The table below lists the distance to the site's neighbours and change in volume per atom of 8 point defects in crystals that contain nitrogen, all calculated with PET-MAD-S 1.6 in UPET.

```
crystal,crystal structure,defect,mean distance to neighbours (Å),change in volume (%)
KN3,I4/mcm,"S-doped, cell of 32 atoms",2.826,3.091
CrMoCN,P-6m2,"Si-doped, cell of 32 atoms",2.292,2.817
MgHf2IN3,P4/mmm,"Bi-doped, cell of 28 atoms",2.383,2.616
VMo3N4,P-3m1,"6.25% F, −1% biaxial strain in the (0001) plane",2.308,1.196
TaMoN,P4/nmm,"C-doped, cell of 24 atoms",2.189,0.489
YSc4InN6,C2,"O-doped, cell of 36 atoms",2.354,-0.063
Ti2CN,P4/mmm,"V-doped, cell of 32 atoms",2.121,-0.717
ZrHfCN,R3m,"Mo-doped, cell of 28 atoms",2.291,-1.086
```

Looking at the distance to the site's neighbours, the two ends are S-doped KN3 (2.826 Å) and V-doped Ti2CN (2.121 Å). Crystals with a larger change in volume per atom mostly also have a larger distance to the site's neighbours. One case that goes against this is Si-doped CrMoCN compared with O-doped YSc4InN6. With a change in volume per atom of 2.817 % against -0.063 %, Si-doped CrMoCN has the larger change in volume per atom, but its distance to the site's neighbours of 2.292 Å is smaller than the 2.354 Å of O-doped YSc4InN6.